Calculated elastic constant C11 and mean nearest-neighbour distance of crystals that contain germanium

Here we list 8 crystals that contain germanium together with their elastic constant C11 and mean nearest-neighbour distance. The values are results of PET-OMat-S calculations that we run in UPET. The mean atomic mass is not a calculated result. It follows from the formula.

```
crystal           C11 (GPa)  mean nearest-neighbour distance (Å)  mean atomic mass (u)
Ta3GeS4O (P-6m2)       79.0                               2.3402                 84.41
CaY2Ge2 (P4/mbm)      105.9                               2.8676                 72.63
Al4GeC2 (R3m)         195.1                               2.1560                 29.23
Si5Ge6Pb (P3m1)       112.8                               2.4510                 65.28
ZrTiGe (P4/nmm)       122.1                               2.6492                 70.57
Ge3Pb2C3 (P3m1)       234.6                               2.1023                 83.54
CoPdGe (P4/nmm)       189.4                               2.3968                 79.33
Ge2Sn3 (P4/mbm)        58.0                               3.0332                100.28
```

Crystals with a higher elastic constant C11 mostly have a smaller mean nearest-neighbour distance. The tendency does not hold for ZrTiGe and Ta3GeS4O. With 122.1 GPa against 79.0 GPa, ZrTiGe has the higher elastic constant C11, yet its mean nearest-neighbour distance (2.6492 Å) is larger than that of Ta3GeS4O (2.3402 Å). The table places Ge3Pb2C3 at one end of the elastic constant C11 range, with 234.6 GPa, and Ge2Sn3 at the other, with 58.0 GPa.